The mean nearest-neighbour distances of 11 crystals of space group Cmce were calculated with PBEsol in Quantum ESPRESSO, and the results are collected in the following table. The mean atomic mass is included for reference. It is derived from the formula rather than from the calculations.

\begin{tabular}{lrr}
\hline
crystal & mean nearest-neighbour distance (Å) & mean atomic mass (u) \\
\hline
SiO2 & 1.612 & 20.0 \\
Li3InO2 & 1.977 & 27.9 \\
Ca2RhO4 & 2.057 & 35.3 \\
BaSiN2 & 1.998 & 48.4 \\
InCu3O2 & 1.926 & 56.2 \\
Ga & 2.475 & 69.7 \\
RuGe2 & 2.519 & 82.1 \\
La2Ni3 & 2.643 & 90.8 \\
In & 2.834 & 114.8 \\
Sn & 3.007 & 118.7 \\
Bi & 3.294 & 209.0 \\
\hline
\end{tabular}

Mean nearest-neighbour distance and mean atomic mass are positively correlated in this set: crystals whose mean nearest-neighbour distance is larger mostly have a higher mean atomic mass. Compared with InCu3O2, Ca2RhO4 combines a larger mean nearest-neighbour distance (2.057 Å versus 1.926 Å) with a lower mean atomic mass (35.3 u versus 56.2 u), contrary to the tendency stated above. Among these crystals, Bi has the largest mean nearest-neighbour distance (3.294 Å) and SiO2 the smallest mean nearest-neighbour distance (1.612 Å).